Lattice parameter a, formation energy, elastic constant C11 and estimated Vickers hardness for crystals of space group I-4m2 that contain tin

Using PET-OMAD-S as implemented in UPET, the lattice parameter a, formation energy, elastic constant C11 and estimated Vickers hardness were calculated for 12 crystals of space group I-4m2 that contain tin. The results are shown below.

| crystal | a (Å) | formation energy (eV/atom) | C11 (GPa) | estimated Vickers hardness (GPa) |
|---|---|---|---|---|
| Si2GeSn3 | 4.223 | 0.12 | 92 | 3.83 |
| SiGe4Sn | 4.072 | 0.04 | 110 | 4.85 |
| Si2Ge3Sn | 4.037 | 0.05 | 115 | 4.74 |
| Si7Sn3 | 4.028 | 0.11 | 113 | 4.44 |
| Si4GeSn | 3.986 | 0.08 | 132 | 5.63 |
| Si4Ge5Sn | 3.984 | 0.04 | 127 | 5.58 |
| Si5Sn | 3.961 | 0.08 | 136 | 5.71 |
| Ge4SnC | 3.796 | 0.45 | 118 | 4.76 |
| GeSn3C2 | 3.742 | 0.67 | 145 | 6.95 |
| Si2Ge2SnC | 3.683 | 0.36 | 117 | 4.71 |
| Si2GeSnC2 | 3.445 | 0.40 | 204 | 10.69 |
| Si4SnC5 | 3.168 | 0.00 | 431 | 22.27 |

The estimated Vickers hardness ranges from 3.83 GPa for Si2GeSn3 up to 22.27 GPa for Si4SnC5. As a rule, the elastic constant C11 and the estimated Vickers hardness rise together here, although the rule need not hold for every pair. Check Si2Ge2SnC and SiGe4Sn for yourself. Si2Ge2SnC has the higher elastic constant C11 (117 GPa, against 110 GPa for SiGe4Sn), yet its estimated Vickers hardness (4.71 GPa) is lower than that of SiGe4Sn (4.85 GPa). Averaged over the 9 crystals that contain germanium, the estimated Vickers hardness is 5.75 GPa, against 10.81 GPa for the remaining crystals.